### Crystals of three elements: density of states near the Fermi level and net spin moment per atom

Using vdW-DF-C09 in SIESTA 5.4.2, we calculated the density of states near the Fermi level and net spin moment per atom of 9 crystals of three elements, and the results are listed below. For mean atomic mass, the formula is all that is needed, so this column is not a calculated property.

```
crystal	structure	DOS within 0.2 eV of the Fermi level (states/eV per atom)	mean atomic mass (u)	net moment per atom (μB)
Mn3Fe3Sn2	P-6m2	0.79	71.2	1.387
LaCo2P2	I4/mmm	0.72	63.7	0.202
SrCoO3	cubic perovskite	0.67	38.9	0.492
SrTiO2	R3m	0.61	41.9	0.237
SrRuO3	Imma	0.54	47.3	0.345
MnGa2Hg2	Fmmm	0.53	119.1	0.201
TiAlAg6	Pmm2	0.50	90.3	0.053
VCrS4	P-6m2	0.45	38.5	0.066
MnHg2Sn2	Fmmm	0.39	138.7	0.183
```

The table spans net spin moment per atom values from 0.053 μB for TiAlAg6 up to 1.387 μB for Mn3Fe3Sn2. On the whole, net spin moment per atom and density of states near the Fermi level go together here: where the net spin moment per atom is larger, the density of states near the Fermi level is usually higher too. Exceptions exist. For SrRuO3, the net spin moment per atom is 0.345 μB and the density of states near the Fermi level 0.54 states/eV per atom, for LaCo2P2 they are 0.202 μB and 0.72 states/eV per atom, so the net spin moment per atom of SrRuO3 is larger while its density of states near the Fermi level is lower.